**Results on density and volume per atom for crystals that contain zinc**

Below are the density and volume per atom of 9 crystals that contain zinc. All values come from r2SCAN calculations run in VASP 6.6.1.

```
crystal      structure  density (g/cm³)  volume per atom (Å³)
Zr3TiZn8           R3m            7.266                  16.1
HgZnTe2             Cm            6.799                  31.8
CaZn2Cu3          Cmmm            6.374                  15.7
Zn2GeSn2O8        C2/m            5.849                  12.4
ZnIn2SnSb4        Pmm2            5.580                  33.5
ZnSnSbAs           P-4            5.574                  28.4
Zn2CdHgS4         P3m1            5.266                  22.5
Zn3BeSe4         P-43m            5.083                  21.3
ZnGeAsP     I2_12_12_1            4.784                  21.2
```

Among these crystals, Zr3TiZn8 has the highest density (7.266 g/cm³) and ZnGeAsP the lowest (4.784 g/cm³). Here, density seems unrelated to volume per atom. The relation used here is simple: mean atomic mass divided by volume per atom gives the density. In u per Å³ this must be multiplied by 1.6605 to reach g/cm³. Some of these crystals exist only on paper, and calculations like these do not tell whether all of them can be made.